# Crystals of space group C2/c that contain oxygen compared by effective electron mass and band gap

The values of effective electron mass and band gap in this table are calculated, not measured. They come from PBEsol runs in VASP for 10 crystals of space group C2/c that contain oxygen.

| crystal | electron mass (mₑ) | band gap (eV) |
|---|---|---|
| La2SeO6 | 0.67 | 3.255 |
| AlAgW2O8 | 2.39 | 1.745 |
| MgGeO3 | 0.35 | 2.588 |
| LiAlSi2O6 | 0.46 | 5.448 |
| Ba2TeO5 | 0.50 | 2.450 |
| AlCuSi2O6 | 0.66 | 2.619 |
| NaTiAgO3 | 0.52 | 0.941 |
| NaLiNb2O6 | 3.78 | 3.808 |
| LaYSi2O7 | 0.55 | 4.623 |
| LiAuO2 | 0.94 | 1.206 |

In this set, the effective electron mass does not follow the band gap in any clear way. The effective electron mass is largest for NaLiNb2O6, with 3.78 mₑ. It is smallest for MgGeO3, with 0.35 mₑ.

The band gaps here come from PBEsol. Such values are usually smaller than measured ones.